The table below lists the density of states near the Fermi level and work function of 8 films with (11-20) faces, all calculated with rev-vdW-DF2 in CP2K. The structures were not relaxed with the same method. That step had been done with PBEsol beforehand.

| crystal | crystal structure | film | DOS within 0.2 eV of the Fermi level (states/eV per atom) | work function (eV) |
|---|---|---|---|---|
| TaB2(11-20) | P6/mmm | 7.7 Å | 0.239 | 5.0 |
| CoNiSi4(11-20) | R-3m | 5.7 Å | 0.582 | 5.0 |
| Re3N(11-20) | P-6m2 | 4.2 Å | 1.073 | 4.8 |
| WSiC2(11-20) | R3m | 4.6 Å | 0.431 | 4.7 |
| Ti5Te2Se3(11-20) | – | 8 Å, Te at the surface | 0.900 | 4.2 |
| Sc2Hf3B10(11-20) | – | 8 Å, Sc at the surface | 0.386 | 4.0 |
| ZrHfCN(11-20) | R3m | 6.5 Å | 0.481 | 3.6 |
| Lu2Hf3B10(11-20) | – | 8 Å, Lu at the surface | 0.338 | 3.5 |

If you sort the crystals by density of states near the Fermi level, the work function jumps around without any clear trend. The 3 crystals that contain hafnium have a mean work function of 3.7 eV, the others one of 4.7 eV.